The table below lists the density of states near the Fermi level and maximum atomic spin moment of 9 point defects in crystals that contain silicon, all of which I calculated with PBEsol in Quantum ESPRESSO 7.5.

| crystal | crystal structure | defect | DOS within 0.4 eV of the Fermi level (states/eV per atom) | max. spin moment of an atom (μB) |
|---|---|---|---|---|
| LaMnSi | P4/nmm | Si vacancy, cell of 23 atoms | 1.0 | 2.095 |
| La2MnCoSi2 | P-4m2 | Ca-doped, cell of 24 atoms | 0.9 | 0.339 |
| LaFeSi | P4/nmm | La-on-Fe antisite, cell of 24 atoms | 0.8 | 0.696 |
| VPtSi | half-Heusler | 12.5% Al | 0.8 | 1.054 |
| MnNi2Si | Heusler | Mn vacancy, cell of 31 atoms | 0.7 | 3.139 |
| Ti3VSi4 | Pmmm | 8.33% Mn | 0.7 | 1.920 |
| Co3RuSi4 | R3 | 12.5% Al | 0.6 | 0.343 |
| MoSiC2 | P-4m2 | 25% Cr | 0.5 | 1.872 |
| Si6Ge5C | P3m1 | V-doped, cell of 36 atoms | 0.2 | 1.138 |

At the top of the range for maximum atomic spin moment is the Mn vacancy in MnNi2Si with 3.139 μB, and at the bottom is Ca-doped La2MnCoSi2 with 0.339 μB. As far as this table shows, the density of states near the Fermi level does not follow the maximum atomic spin moment in any obvious way.